**Calculated density of states near the Fermi level, work function and mean nearest-neighbour distance of films with (110) faces that contain molybdenum**

Listed below are 11 films with (110) faces that contain molybdenum, each with its density of states near the Fermi level, work function and mean nearest-neighbour distance, all calculated with PBEsol as implemented in VASP.

```
crystal,crystal structure,film,DOS within 0.2 eV of the Fermi level (states/eV per atom),work function (eV),mean nearest-neighbour distance (Å)
Ta2Mo(110),–,"14 Å, Mo at the surface",1.17,4.526,2.6929
MoSiGe(110),I4mm,9.2 Å,0.55,4.322,2.5530
TiMoN(110),I4_1md,4.4 Å,1.02,3.711,1.9516
Ta2CoMo(110),Heusler,4.4 Å,1.35,4.463,2.4951
CoNi2Mo3(110),–,"11 Å, Co at the surface",0.91,4.479,2.5124
W3Mo2(110),–,"11 Å, Mo at the surface",0.78,4.566,2.6570
WMoSi2Ge2(110),C2/m,9.0 Å,0.49,4.954,2.5704
WMo(110),–,"9 Å, Mo at the surface",0.90,4.709,2.6518
TaCo2Mo(110),Pmmm,6.5 Å,1.29,4.902,2.5248
Ni2AgMo3(110),–,"11 Å, Ag at the surface",0.79,4.779,2.5452
TaMo2SbN2(110),P4mm,8.7 Å,0.46,4.448,2.1830
```

In these data, knowledge of the density of states near the Fermi level gives little indication of the mean nearest-neighbour distance. Ta2CoMo(110) stands at the upper end of the range, with a density of states near the Fermi level of 1.35 states/eV per atom, and TaMo2SbN2(110) at the lower end, with 0.46 states/eV per atom. A mean density of states near the Fermi level of 1.18 states/eV per atom is found for the 3 crystals that contain cobalt, as against 0.77 states/eV per atom for the rest of the table.